## Selected crystals that contain tellurium: calculated density and volume per atom

This table contains calculated density and volume per atom for 10 crystals that contain tellurium. Method: PBE. Code: Quantum ESPRESSO. The mean atomic mass is not a calculated result. It follows from the chemical formula.

<table>
<tr><th>crystal</th><th>structure</th><th>density (g/cm³)</th><th>mean atomic mass (u)</th><th>volume per atom (Å³)</th></tr>
<tr><td>Ga2TeS</td><td>R-3m</td><td>5.64</td><td>74.8</td><td>22.029</td></tr>
<tr><td>Mg3Cd4Te6Se</td><td>R3m</td><td>4.69</td><td>97.7</td><td>34.594</td></tr>
<tr><td>Cd4Te2SeS</td><td>R3m</td><td>5.29</td><td>102.0</td><td>32.043</td></tr>
<tr><td>CsCrAsPTe7</td><td>P1</td><td>4.35</td><td>107.6</td><td>41.061</td></tr>
<tr><td>CsCrAs2Te7</td><td>C2</td><td>4.41</td><td>111.6</td><td>41.995</td></tr>
<tr><td>AlGaPbTe4</td><td>I222</td><td>5.88</td><td>116.3</td><td>32.858</td></tr>
<tr><td>ZnPbTe2</td><td>I4/mcm</td><td>7.59</td><td>131.9</td><td>28.884</td></tr>
<tr><td>MgHgPb3Te5</td><td>R3m</td><td>7.62</td><td>148.4</td><td>32.330</td></tr>
<tr><td>SnPb3Te4</td><td>P4/mmm</td><td>7.47</td><td>156.3</td><td>34.742</td></tr>
<tr><td>PtTe</td><td>NiAs type</td><td>11.93</td><td>161.3</td><td>22.454</td></tr>
</table>

Extremes of density: maximum 11.93 g/cm³ (PtTe), minimum 4.35 g/cm³ (CsCrAsPTe7). Crystals with a higher mean atomic mass tend to have a higher density. Counter to this, CsCrAsPTe7 combines a higher mean atomic mass than Ga2TeS (107.6 u against 74.8 u) with a lower density (4.35 g/cm³ against 5.64 g/cm³). The crystal CsCrAsPTe7 has the heavier atoms, yet it is the less dense of the two. This follows from the larger volume per atom of CsCrAsPTe7: 41.061 Å³, against 22.029 Å³ for Ga2TeS.